The minimum direct gaps below were calculated for 21 crystals that contain lanthanum with HSE06@PBE, using GPAW. Structures come from an earlier relaxation with PBEsol. Mean atomic masses come from the formulas, not from the calculations.

```
crystal	mean atomic mass (u)	minimum direct gap (eV)
CaLaAlO4 (I4mm)	39	5.4
LiLaMo2O8 (I-4)	39	5.3
La2YAl3O9 (Cmmm)	39	5.3
LaMg2SbO6 (R-3)	41	5.5
LaAlO3 (P6_3/mmc)	43	5.1
KLaZr2O6 (Pmm2)	46	5.5
LaNbO4 (Cmmm)	49	4.6
LaNbO4 (C2/c)	49	5.8
LaTaGe2O8 (I-4m2)	49	4.9
LaGaO3 (cubic perovskite)	51	5.3
CsLaNb2O7 (P4/mmm)	52	3.8
BaLaAlO4 (I4mm)	52	4.7
La5YO9 (Cm)	62	5.8
LaClO (P4/nmm)	63	6.2
La3Y3TaNbS14 (P1)	64	2.2
LaTa2AgO7 (P4/mmm)	66	3.5
LaSCl (P4/nmm)	69	2.1
LaBi3O8 (Cm)	74	2.2
LaSBr (P4/nmm)	84	2.0
RbLaAsCl (R3m)	84	2.6
La3Y3TaNbSe14 (P1)	94	1.6
```

Of all entries, LaClO has the largest minimum direct gap (6.2 eV) and La3Y3TaNbSe14 the smallest minimum direct gap (1.6 eV). Crystals with a larger minimum direct gap mostly have a lower mean atomic mass. One exception is LaClO compared with LaAlO3: a larger minimum direct gap (6.2 eV against 5.1 eV), but a higher mean atomic mass (63 u against 43 u). LaNbO4 (C2/c) and LiLaMo2O8 are another exception: LaNbO4 (C2/c) has the larger minimum direct gap (5.8 eV against 5.3 eV), but its mean atomic mass is higher (49 u against 39 u). Crystals that contain oxygen (16 in the table) average 4.9 eV in minimum direct gap, the rest 2.1 eV.